# Band gap and surface energy of films that contain selenium, calculated values

The table lists the band gap and surface energy of 10 films that contain selenium, calculated with PBE in CP2K.

| crystal | crystal structure | film | band gap (eV) | surface energy (J/m²) |
|---|---|---|---|---|
| Ti3Se4(0001) | P6_3/m | 8.9 Å | 0.00 | 0.763 |
| LuYSe2F2(11-20) | R-3m | 8.1 Å | 2.23 | 0.596 |
| Ca3Se2S(11-20) | P-6m2 | 4.1 Å | 2.55 | 0.585 |
| NiAsSe(001) | P2_13 | 8.8 Å | 0.00 | 0.455 |
| Bi2SeO2(101) | I4/mmm | 3.7 Å | 1.55 | 0.354 |
| InCuSe2(11-20) | R3m | 8.3 Å | 0.25 | 0.271 |
| MnCuSe2(11-20) | R-3m | 3.7 Å | 0.00 | 0.253 |
| KIn2AgSe2(11-20) | P-3m1 | 8.1 Å | 0.56 | 0.165 |
| ZnCd3Te2Se2(11-20) | P3m1 | 11.1 Å | 1.33 | 0.097 |
| ZrHfSe4(11-20) | R-3m | 10.0 Å | 0.00 | −0.280 |

For these crystals, band gap and surface energy vary largely independently of one another. Of all entries, the surface energy is highest for Ti3Se4(0001), at 0.763 J/m², and lowest for ZrHfSe4(11-20), at −0.280 J/m².